## Calculated mean nearest-neighbour distance and shear modulus of crystals with the Heusler structure

The table lists the mean nearest-neighbour distance and shear modulus of 8 crystals with the Heusler structure, calculated with PBEsol in VASP 6.6.1.

| crystal | mean nearest-neighbour distance (Å) | shear modulus (GPa) |
|---|---|---|
| CsK2P | 3.4852 | 9 |
| Ac2ZnGe | 3.3198 | 22 |
| ScInAg2 | 2.8920 | 30 |
| HfInAg2 | 2.8859 | 30 |
| TiTaNb2 | 2.8181 | 27 |
| LiSc2Rh | 2.8083 | 33 |
| TiNbRu2 | 2.6789 | 73 |
| LiAl2Ru | 2.5891 | 65 |

In general, the shear modulus falls as the mean nearest-neighbour distance rises, although not in every case. Counter to this tendency, the shear modulus of ScInAg2 (30 GPa) is higher than that of TiTaNb2 (27 GPa), even though the mean nearest-neighbour distance of ScInAg2 is larger (2.8920 Å vs 2.8181 Å).